Listed here are 12 films that contain palladium with their work function and density of states near the Fermi level, calculated at the PBE level using GPAW 26.7.0. I took the structures from an earlier relaxation with PBEsol.

| crystal | crystal structure | film | work function (eV) | DOS within 0.2 eV of the Fermi level (states/eV per atom) |
|---|---|---|---|---|
| PdGe(100) | Pnma | 11.4 Å | 4.637 | 0.40 |
| Pd2Pt3(100) | – | 8 Å, Pd at the surface | 5.167 | 1.71 |
| Ag2Pd(100) | C2/m | 12.7 Å | 4.429 | 0.32 |
| PdPtTe2(010) | P2_1/m | 8.0 Å | 4.577 | 0.42 |
| NiPdSiGe(110) | Pmm2 | 9.3 Å | 4.636 | 0.27 |
| PdSn4(001) | Ccce | 9.6 Å | 4.354 | 0.50 |
| AgPd(111) | – | 9 Å, Ag at the surface | 4.653 | 0.74 |
| AlPd(110) | CsCl type | 6.5 Å | 4.676 | 0.42 |
| PdPt3Ru(100) | – | 8 Å, Ru at the surface | 4.955 | 1.52 |
| Li3Ga2Pd(010) | – | 9 Å, Pd at the surface | 4.256 | 0.49 |
| AuPd(11-20) | R-3m | 4.2 Å | 4.996 | 1.03 |
| PdPt(111) | – | 9 Å, Pt at the surface | 5.679 | 2.06 |

Of the crystals in the table, PdPt(111) has the largest work function (5.679 eV) and Li3Ga2Pd(010) the smallest (4.256 eV). A larger work function usually goes together with a higher density of states near the Fermi level in this table. Compared with PdSn4(001), PdGe(100) has a larger work function, 4.637 eV against 4.354 eV. Its density of states near the Fermi level, however, is lower: 0.40 states/eV per atom for PdGe(100) and 0.50 states/eV per atom for PdSn4(001). Of the crystals in the table, 4 contain platinum. Their mean work function is 5.095 eV, compared with 4.580 eV for the remaining ones.